**Comparing crystals that contain niobium by density, volume per atom and formation energy**

Using MACE-MPA-0 in MACE, we calculated the density, volume per atom and formation energy of 19 crystals that contain niobium, and the results are collected in the table below. Mean atomic masses come straight from the formulae rather than from the calculations. It is worth remembering that such calculations say nothing about whether every one of these crystals can be synthesised. Some are known only as predictions.

| crystal | structure | density (g/cm³) | mean atomic mass (u) | volume per atom (Å³) | formation energy (eV/atom) |
|---|---|---|---|---|---|
| TiNb2MoN4 | P-3m1 | 7.69 | 48.21 | 10.411 | −0.96 |
| ZrNb2MoN4 | P2/m | 8.02 | 53.63 | 11.101 | −0.89 |
| Sr4Nb2O9 | P-3m1 | 4.71 | 45.35 | 16.004 | −2.96 |
| Nb4N3 | I4/mmm | 8.14 | 59.09 | 12.054 | −0.96 |
| Hf2Ti2NbN5 | Imm2 | 9.47 | 61.57 | 10.796 | −1.63 |
| TaNbMo2P4 | Amm2 | 8.26 | 73.71 | 14.817 | −0.78 |
| TaNb2SbO10 | P4mm | 4.00 | 46.32 | 19.236 | −2.34 |
| Ba2ScNbO6 | Fm-3m | 5.85 | 50.85 | 14.436 | −3.22 |
| Nb6AlSiC4 | P-6m2 | 6.84 | 55.05 | 13.364 | −0.57 |
| NbAlWC | P6_3mc | 9.49 | 78.93 | 13.813 | −0.30 |
| Sr2NbSbO6 | I4/m | 5.45 | 48.59 | 14.802 | −2.56 |
| La2YNbO7 | Ama2 | 5.90 | 51.97 | 14.616 | −3.45 |
| NbMo | P4/mmm | 9.27 | 94.43 | 16.923 | −0.06 |
| ScNbPb2O6 | Pmm2 | 7.43 | 64.83 | 14.491 | −2.40 |
| ZrHfTi2NbN5 | Imm2 | 8.04 | 52.84 | 10.917 | −1.60 |
| Nb4Co4SiGe3 | P-43m | 7.55 | 71.11 | 15.633 | −0.43 |
| NbZn2 | cubic Laves | 8.16 | 74.56 | 15.176 | −0.17 |
| Ba2Zr3NbPb2O12 | I4mm | 6.89 | 62.38 | 15.030 | −2.86 |
| Nb8Au | I4/mmm | 9.56 | 104.47 | 18.137 | −0.04 |

On the whole, crystals with a higher density also have a higher mean atomic mass, though the rule is not strict. The trend is not without exceptions. The density of ZrHfTi2NbN5 is higher than that of Ba2Zr3NbPb2O12, 8.04 g/cm³ compared with 6.89 g/cm³, but the mean atomic mass of ZrHfTi2NbN5 is lower: 52.84 u against 62.38 u.

One might expect the crystal with heavier atoms to be denser, but Ba2Zr3NbPb2O12 is less dense than ZrHfTi2NbN5. Its atoms occupy 15.030 Å³ each, against 10.917 Å³, and since density is mass per volume, that difference decides the matter. No crystal in the table has a density above that of Nb8Au, which comes to 9.56 g/cm³, and none falls below that of TaNb2SbO10, at 4.00 g/cm³. With a density of 9.49 g/cm³, NbAlWC nearly matches Nb8Au at 9.56 g/cm³, yet the two part company on mean atomic mass, with 78.93 u and 104.47 u.